Calculated surface energy, band gap and mean nearest-neighbour distance of films with (110) faces that contain oxygen

Ran 8 films with (110) faces that contain oxygen in SIESTA with PBEsol. The table lists the resulting surface energy, band gap and mean nearest-neighbour distance.

\begin{tabular}{lrrrrr}
\hline
crystal & crystal structure & film & surface energy (J/m²) & band gap (eV) & mean nearest-neighbour distance (Å) \\
\hline
RuO2(110) & I4\_1/amd & 4.0 Å & 1.9 & 0.000 & 1.900 \\
CdO(110) & rock salt & 8.3 Å & 1.6 & 0.000 & 2.287 \\
LiTiO2(110) & P4/mmm & 4.2 Å & 0.9 & 0.000 & 1.975 \\
CdPdO2(110) & Pmna & 7.0 Å & 1.2 & 0.366 & 2.022 \\
MgZnO2(110) & P4/mmm & 10.5 Å & 1.1 & 1.494 & 2.113 \\
ZnO(110) & zinc blende & 6.5 Å & 1.3 & 1.603 & 1.909 \\
BiVO4(110) & I4\_1/amd & 10.3 Å & 0.6 & 2.395 & 1.818 \\
CaSO4(110) & F-43m & 6.0 Å & 0.2 & 5.380 & 1.619 \\
\hline
\end{tabular}

The surface energy of RuO2(110) is the highest here, 1.9 J/m². That of CaSO4(110) is the lowest, 0.2 J/m². Trend: higher surface energy, smaller band gap. It holds for most rows, not all. Compare ZnO(110) and LiTiO2(110). ZnO(110) has the higher surface energy, 1.3 J/m² against 0.9 J/m². But its band gap is larger, 1.603 eV against 0.000 eV.